Results for crystals that contain oxygen: minimum direct gaps

Values of minimum direct gaps for 9 crystals that contain oxygen are given below. They were calculated with the unnamed code at the HSE03 level. The geometries used here come from a prior PBE relaxation. The mean atomic mass needs no calculation. It is fixed by the formula.

| crystal | minimum direct gap (eV) | mean atomic mass (u) |
|---|---|---|
| ZnSiO3 (Cm) | 2.201 | 28.29 |
| CaZnO2 (P-6m2) | 2.427 | 34.36 |
| V2Tl4O7 (P-3m1) | 3.280 | 79.34 |
| BaLiLuTeO6 (F-43m) | 4.226 | 54.28 |
| Sr2HfTiO6 (Pmm2) | 4.244 | 49.76 |
| BaLiLaTeO6 (F-43m) | 4.659 | 50.68 |
| LuYAl6O12 (P1) | 5.505 | 30.89 |
| LaSc2AlO6 (R3) | 5.666 | 35.18 |
| LuSc2AlO6 (R3) | 6.100 | 38.79 |

LuSc2AlO6 has the largest minimum direct gap in the table, at 6.100 eV. ZnSiO3 has the smallest, at 2.201 eV. The minimum direct gap does not follow the mean atomic mass in any clear way in these data. The 3 crystals that contain aluminium have a mean minimum direct gap of 5.757 eV. The others have a mean of 3.506 eV.

Whether every crystal here can be made is not shown by these calculations. Some are known only on paper.